Here 10 point defects in crystals that contain sulfur are set side by side by their maximum atomic spin moment and maximum gap near the Fermi level. Every value was computed with r2SCAN using GPAW 26.7.0. The geometry of each crystal came from an earlier relaxation with PBE, a method other than the one used for the values here.

| crystal | crystal structure | defect | max. spin moment of an atom (μB) | max. gap near the Fermi level (eV) |
|---|---|---|---|---|
| FeCu2SnS4 | Fmm2 | Ge-doped, cell of 32 atoms | 3.231 | 0.31 |
| GaInS3 | Cm | 25% Ti | 0.692 | 0.73 |
| ZnCdHgS3 | P3m1 | Mn-doped, +2% biaxial strain in the (0001) plane, cell of 24 atoms | 4.308 | 0.79 |
| AlGa3S6 | Cm | Ga vacancy (site 3 of 3), cell of 29 atoms | 0.235 | 1.01 |
| CdS | wurtzite | 5.56% As, −0.8% biaxial strain in the (0001) plane | 0.204 | 1.02 |
| LiYS2 | R-3m | 25% Ti | 0.756 | 1.06 |
| K6BiSbS8 | Cm | 16.7% Sr | 0.149 | 1.11 |
| Al2SeS | – | Sb-doped, sheet, cell of 36 atoms | 0.234 | 1.43 |
| Li4SeS | R-3m | N-doped, cell of 24 atoms | 0.280 | 2.46 |
| SiGeS4 | I-4 | Ga-doped, cell of 30 atoms | 0.073 | 2.60 |

- There is a general trend linking the two properties. Crystals whose maximum atomic spin moment is larger mostly have a maximum gap near the Fermi level that is smaller.
- The trend does not always hold. N-doped Li4SeS has a larger maximum atomic spin moment than CdS with 5.56% As (0.280 μB against 0.204 μB), yet its maximum gap near the Fermi level is larger: 2.46 eV compared with 1.02 eV.
- Ge-doped FeCu2SnS4 has the smallest maximum gap near the Fermi level in the table (0.31 eV), and Ga-doped SiGeS4 the largest (2.60 eV).